Computed band gap and formation energy of selected crystals of space group P2_1

The following entries cover 10 crystals of space group P2_1. Their band gap and formation energy are calculated values, obtained with PBE in Quantum ESPRESSO. Unlike the other columns, the mean atomic mass comes from the formula rather than from the calculations. Whether every one of these crystals can actually be made is not shown by such calculations. Some are known only on paper.

| crystal | band gap (eV) | formation energy (eV/atom) | mean atomic mass (u) |
|---|---|---|---|
| Mg2SiGeN4 | 3.3 | -0.8810 | 25.67 |
| TiP2O7 | 2.8 | -2.4730 | 22.18 |
| CsBiP2Se6 | 1.9 | -0.4279 | 87.77 |
| RbBiP2Se6 | 1.9 | -0.4160 | 83.02 |
| KBiP2Se6 | 1.8 | -0.4097 | 78.39 |
| AgBiP2Se6 | 1.7 | -0.1671 | 85.26 |
| NaBiP2Se6 | 1.7 | -0.3596 | 76.77 |
| PdPtSiGe | 0.0 | -0.4012 | 100.55 |
| NiRuSiGe | 0.0 | -0.4137 | 65.12 |
| Fe2SiGe | 0.0 | -0.2550 | 53.10 |

- There is a general tendency for the formation energy to be lower in crystals with a larger band gap.
- The tendency does not hold for AgBiP2Se6 and PdPtSiGe. With a band gap of 1.7 eV, AgBiP2Se6 exceeds PdPtSiGe (0.0 eV), while its formation energy of -0.1671 eV/atom is higher than the -0.4012 eV/atom of PdPtSiGe.
- The 4 crystals that contain germanium have a mean band gap of 0.8 eV, against 2.0 eV for the others.